Below are the ionisation energy, band gap and electron affinity of 8 single layers. None of these numbers comes from experiment. They were all calculated in VASP at the SCAN level. Keep in mind where the structures come from. They were relaxed earlier with PBE.

| crystal | ionisation energy (eV) | band gap (eV) | electron affinity (eV) |
|---|---|---|---|
| MgZnCl4 | 8.367 | 5.139 | 3.2 |
| BiCl3 | 8.158 | 3.608 | 4.6 |
| MgHgCl4 | 8.019 | 2.923 | 5.1 |
| BiBr3 | 7.625 | 3.227 | 4.4 |
| BiI3 | 6.863 | 2.768 | 4.1 |
| Bi2S3 | 6.679 | 1.280 | 5.4 |
| Sb2Te3 | 5.067 | 0.776 | 4.3 |
| Ge4TeSe3 | 4.546 | 1.099 | 3.4 |

For MgZnCl4 the band gap is 5.139 eV. No crystal in the table goes above that. For Sb2Te3 it is 0.776 eV, and none goes below. Now compare ionisation energy and band gap. Crystals with a higher ionisation energy mostly have a larger band gap as well. This is a tendency, not a strict rule. The trend does not hold for every pair. Compare MgHgCl4 with BiBr3. The ionisation energy of MgHgCl4 is 8.019 eV, that of BiBr3 is 7.625 eV. But the band gap of MgHgCl4 is smaller, at 2.923 eV against 3.227 eV. Now group the crystals. Take the 3 that contain chlorine. Their band gap averages 3.890 eV. For the rest, the average is 1.830 eV.